# Crystals that contain indium: density and mean nearest-neighbour distance

This table reports calculated density and mean nearest-neighbour distance for 12 crystals that contain indium. The calculations were made with PBE in VASP 6.6.1.

```
crystal      structure  density (g/cm³)  mean nearest-neighbour distance (Å)
LiInBr2         P4/mmm            4.332                                3.246
InAu3             Pmmn           15.463                                2.957
InCu2BiSb2         R3m            7.915                                2.772
GaIn2Sb3            Cc            5.379                                2.750
GaIn6As7           R3m            5.282                                2.637
In8Sb3P5            Pm            4.978                                2.634
Al3InSbAs3         R3m            4.247                                2.550
AlGaIn2As4        Fmm2            4.918                                2.532
Al3InSbAs2P       Amm2            4.017                                2.519
AlGa5In2As8         Cm            4.977                                2.505
In2BSb2As           Pm            5.603                                2.459
Y2AlInN4         I-4m2            5.983                                2.173
```

The density is highest for InAu3 and lowest for Al3InSbAs2P, with values of 15.463 g/cm³ and 4.017 g/cm³. No clear trend links the densities in the table to the mean nearest-neighbour distances.